Below you find the density and effective hole mass for 13 crystals of four elements. The numbers are calculated values. We used PBE in ABINIT.

```
crystal             density (g/cm³)  hole mass (mₑ)
Al2GaInP4 (Cm)                  3.4           0.330
MgZn2CdO4 (Amm2)                4.9           0.549
Sr2Li2AsP (Pmm2)                3.5           0.551
HfTiPb2O6 (P4mm)                8.8           0.565
Sc3CuTe2S3 (P-62m)              3.1           0.578
MgZnCdO3 (Imm2)                 5.1           0.590
Li2ScBiS4 (C2/m)                4.1           0.711
Y2AlGaO6 (R-3)                  5.7           1.075
Al2GaInO6 (R3)                  5.6           1.848
Cs2Al2SO3 (R-3m)                4.0           1.876
TiTaGaO6 (P4_2nm)               6.6           1.907
ScTiTaO6 (P4_2nm)               5.9           2.340
BaSc2B2O7 (R32)                 2.8           2.687
```

There is no clear link between the effective hole mass and the density here. A similar effective hole mass does not mean a similar density. Cs2Al2SO3 and TiTaGaO6 show this: 1.876 mₑ and 1.907 mₑ for the effective hole mass, but 4.0 g/cm³ and 6.6 g/cm³ for the density. The density spans a range from 2.8 g/cm³ for BaSc2B2O7 to 8.8 g/cm³ for HfTiPb2O6. The mean density is 7.1 g/cm³ for the 3 crystals that contain titanium. It is 4.2 g/cm³ for all the others. One caution: whether all of these crystals can actually be made is not something these calculations show. Some exist only on paper.